Volume per atom and Fermi velocity in crystals that contain titanium

This table gives calculated volume per atom and Fermi velocity of 7 crystals that contain titanium. The calculations were done with r2SCAN in VASP.

```
crystal	structure	volume per atom (Å³)	mean Fermi velocity (×10⁵ m/s)
TiO	rock salt	9.72	5.74
TiOs	CsCl type	14.66	7.25
TiVGe2	Pmm2	15.15	4.42
Ti2PtW	P4/mmm	15.48	4.21
TiPt	P4/nmm	16.18	3.42
TiTaSi2	R-3m	16.65	4.40
TiCd	R-3m	18.82	2.95
```

No crystal in the table exceeds the Fermi velocity of TiOs, 7.25 ×10⁵ m/s, and none falls below that of TiCd, 2.95 ×10⁵ m/s. Crystals with higher Fermi velocities mostly have smaller volumes per atom. Compare TiOs and TiO. With 7.25 ×10⁵ m/s, the Fermi velocity of TiOs is higher than the 5.74 ×10⁵ m/s of TiO, yet its volume per atom, 14.66 Å³, is larger than 9.72 Å³.